## Crystals of space group Pm-3m, calculated product of resistivity and mean free path, density and Drude plasma energy

Calculated values (r2SCAN, the unnamed code) of the product of resistivity and mean free path, density and Drude plasma energy are tabulated for 8 crystals of space group Pm-3m. Mean atomic masses are taken from the formulas, not from the calculations.

```
crystal  resistivity × mean free path (×10⁻¹⁶ Ω m²)  mean atomic mass (u)  density (g/cm³)  Drude plasma energy (eV)
Ga3InN                                        10.16                 67.60            6.630                       5.9
Hf4O                                          11.94                145.99           13.357                       4.6
La3ZrO                                        14.44                104.79            6.591                       3.8
Ca3GaO                                        15.30                 41.19            3.144                       3.8
Sc3AlN                                        18.72                 35.17            3.420                       3.1
Sc3ZnO                                        19.75                 43.25            4.375                       3.0
InNi3N                                        20.80                 60.98            8.960                       3.0
Y3ZnN                                         42.81                 69.22            5.314                       1.7
```

Of all entries, the product of resistivity and mean free path is largest for Y3ZnN, at 42.81 ×10⁻¹⁶ Ω m², and smallest for Ga3InN, at 10.16 ×10⁻¹⁶ Ω m². Crystals with a higher Drude plasma energy mostly have a smaller product of resistivity and mean free path.